For 7 crystals that contain vanadium, the net spin moment per atom, mean nearest-neighbour distance, degree of spin polarisation near the Fermi level and Fermi velocity were calculated with PBEsol using VASP. The results are given in the table below.

```
crystal,net moment per atom (μB),mean nearest-neighbour distance (Å),degree of spin polarisation (%),mean Fermi velocity (×10⁵ m/s)
ZrVN2 (P-3m1),0.061,2.138,6.17,3.1
VFeC (P3m1),0.276,1.928,1.84,2.2
VNiAs (half-Heusler),0.626,2.399,70.53,1.5
LiVTe2 (R-3m),0.508,2.787,95.54,1.1
VTeF2 (P4/mmm),0.285,2.087,80.71,2.6
VS (rock salt),0.790,2.409,47.24,3.0
VMnBiAs (P3m1),0.955,2.548,6.03,2.2
```

With 0.955 μB, VMnBiAs showed the largest net spin moment per atom of all entries. At the other end, the net spin moment per atom of ZrVN2 was 0.061 μB. Crystals with a larger mean nearest-neighbour distance generally had a larger net spin moment per atom, although the trend was not strict. Compared with VS, LiVTe2 had a larger mean nearest-neighbour distance (2.787 Å against 2.409 Å) but a smaller net spin moment per atom (0.508 μB against 0.790 μB), contrary to the trend.